# Table of net spin moment per atom and density of states near the Fermi level for films that contain cobalt

This table lists the net spin moment per atom and density of states near the Fermi level of 11 films that contain cobalt. All values were calculated with PBEsol in SIESTA 5.4.2.

```
crystal         crystal structure                     film  net moment per atom (μB)  DOS within 0.2 eV of the Fermi level (states/eV per atom)
CaCo2As2(101)              I4/mmm                    3.7 Å                      0.00                                                       0.72
Fe3Co2(001)                I4/mmm                   14.1 Å                      2.36                                                       0.89
FeCo(010)                       –  10 Å, Fe at the surface                      2.23                                                       0.90
Mn2Fe3Co5(010)                  –  10 Å, Mn at the surface                      2.30                                                       0.97
Co2Cu(001)                   P2/m                   12.1 Å                      1.11                                                       1.09
La2Co3(110)                  Cmce                    6.4 Å                      0.33                                                       1.11
CoCuAg2(100)                 Ama2                    6.5 Å                      0.41                                                       1.12
CoCu(11-20)               WC type                    6.1 Å                      0.87                                                       1.13
MnGaCo2(110)              Heusler                    4.0 Å                      1.31                                                       1.26
Co3Ge2(11-20)               P-6m2                    3.9 Å                      0.61                                                       1.29
Co3Ru(0001)              P6_3/mmc                    6.0 Å                      0.88                                                       1.65
```

Knowing the density of states near the Fermi level of a crystal in this table does not tell you much about its net spin moment per atom. The net spin moment per atom spans a range from 0.00 μB for CaCo2As2(101) to 2.36 μB for Fe3Co2(001).